I calculated the band gap and mean nearest-neighbour distance of 8 crystals of two elements with HSE06 in VASP, and the table below lists the results.

| crystal | structure | band gap (eV) | mean nearest-neighbour distance (Å) |
|---|---|---|---|
| BeO | rock salt | 10.368 | 1.80 |
| BeS | zinc blende | 4.070 | 2.10 |
| CeO2 | fluorite | 3.607 | 2.34 |
| GeC | zinc blende | 2.409 | 1.98 |
| CdS | P4_2/mnm | 2.290 | 2.52 |
| Al2Ru | Fddd | 0.610 | 2.56 |
| AgAu | CsCl type | 0.000 | 2.85 |
| SrPb3 | Cu3Au type | 0.000 | 3.53 |

The largest mean nearest-neighbour distance here belongs to SrPb3, at 3.53 Å. At the other end is BeO, with 1.80 Å. Crystals with a larger mean nearest-neighbour distance mostly have a smaller band gap, though not without exceptions. An exception I find is BeS, whose mean nearest-neighbour distance (2.10 Å) is larger than that of GeC (1.98 Å) while its band gap (4.070 eV) is larger than that of GeC (2.409 eV).